Computed density of states near the Fermi level and work function of films that contain titanium

Below you find the density of states near the Fermi level and work function for 8 films that contain titanium. The numbers are calculated values. We used LDA in CP2K. Before these calculations, the structures had been relaxed with PBEsol.

| crystal | crystal structure | film | DOS within 0.2 eV of the Fermi level (states/eV per atom) | work function (eV) |
|---|---|---|---|---|
| Ti2HgSn(110) | Pmmm | 9.7 Å | 1.03 | 4.50 |
| KTiSe2(11-20) | R3m | 5.6 Å | 0.51 | 3.35 |
| ZrTiSi4(110) | F222 | 8.5 Å | 0.62 | 4.21 |
| Ti2CuAg(110) | P4mm | 6.7 Å | 1.13 | 4.50 |
| TiCoSi(010) | Pnma | 3.7 Å | 0.90 | 4.57 |
| TiVGe4(110) | F222 | 8.5 Å | 0.83 | 4.15 |
| TiCoNiSi2(100) | I-4m2 | 3.6 Å | 0.79 | 4.48 |
| Ti4CN(100) | I-4m2 | 8.3 Å | 0.58 | 3.63 |

In most cases a higher density of states near the Fermi level goes with a larger work function. Compare Ti2CuAg(110) with TiCoSi(010). The density of states near the Fermi level is 1.13 states/eV per atom for Ti2CuAg(110) and 0.90 states/eV per atom for TiCoSi(010). By the tendency, you would expect the opposite of what we find: the work function of Ti2CuAg(110) is smaller, 4.50 eV against 4.57 eV. The 3 crystals that contain silicon have a mean work function of 4.42 eV. For the others the mean is 4.03 eV.